For 11 crystals that contain tungsten, the density and volume per atom are given in the following table. The values were obtained from calculations with AM05 in SIESTA. The column of mean atomic mass was not produced by the calculations. It is simply worked out from the formula.

```
crystal    structure  mean atomic mass (u)  density (g/cm³)  volume per atom (Å³)
V2W3C2N3          Pm                    72           12.534                  9.53
Ta2W3C2N3         Pm                    98           15.674                 10.38
Nb2W3C2N3         Pm                    80           12.839                 10.39
HfWO5             Pm                    63            8.124                 12.92
WSi2          P6_222                    80           10.012                 13.27
Sr2WO4        I4/mmm                    60            7.143                 14.05
ZrTiW2Si4         Pm                    77            8.678                 14.81
WMo2       CdI2 type                   125           13.440                 15.47
W5Mo3            R32                   151           15.845                 15.81
ZrW9           P-6m2                   175           17.548                 16.52
W2MoS9         P-3m1                    63            4.152                 25.07
```

- The largest volume per atom in the table is found for W2MoS9 (25.07 Å³), and the smallest volume per atom for V2W3C2N3 (9.53 Å³).
- If the mean atomic mass and the volume per atom of the crystals are compared, no clear pattern is found.
- If only the 3 crystals that contain molybdenum are considered, a mean volume per atom of 18.78 Å³ is obtained, compared with 12.73 Å³ for the remaining crystals.
- A single element is replaced by the next one down its group in the series V2W3C2N3 9.53 Å³, Nb2W3C2N3 10.39 Å³, Ta2W3C2N3 10.38 Å³. Here the volume per atom does not change in one direction throughout.